Point defects in crystals that contain nitrogen: distance to the site's neighbours and change in volume per atom

Calculations with PET-OMat-S, carried out in UPET 0.3.1, provide the distance to the site's neighbours and change in volume per atom of the 14 point defects in crystals that contain nitrogen listed in the table below.

```
crystal	crystal structure	defect	mean distance to neighbours (Å)	change in volume (%)
Hf4N3	R3m	Ti-doped, cell of 28 atoms	2.1511	-0.992
MoN	P6_3mc	Nb-doped, cell of 32 atoms	2.2174	0.658
YN	rock salt	Sr-doped, cell of 54 atoms	2.5781	0.864
Ge2SiN4	Cc	Ga-doped, cell of 28 atoms	1.9099	0.950
Ge3N4	I-43d	C-doped, cell of 28 atoms	1.9110	0.973
ZrN	I4/mmm	25% C, −0.75% biaxial strain in the (001) plane	2.2843	1.014
Ti5NbN6	P-3m1	16.7% C	2.1570	1.054
Al3Ga5N8	Cm	In-doped, cell of 32 atoms	2.1155	2.114
TaNO	P2_1/c	P-doped, cell of 48 atoms	2.3865	2.355
Si5GeN8	Pm	10% Ga	1.8740	2.427
B2PN	P-4m2	O-doped, cell of 32 atoms	2.0540	2.875
In2AsN	P-4m2	12.5% Si	2.6323	3.446
SiGe5N8	I-4	S-doped, cell of 28 atoms	2.2193	4.126
HfTi5N6	P2/m	10% Pb	2.4073	6.430
```

For the crystals considered here, the distance to the site's neighbours and the change in volume per atom vary largely independently of each other. A mean distance to the site's neighbours of 1.9786 Å is found for the 4 crystals that contain germanium, compared with 2.2984 Å for the rest of the table.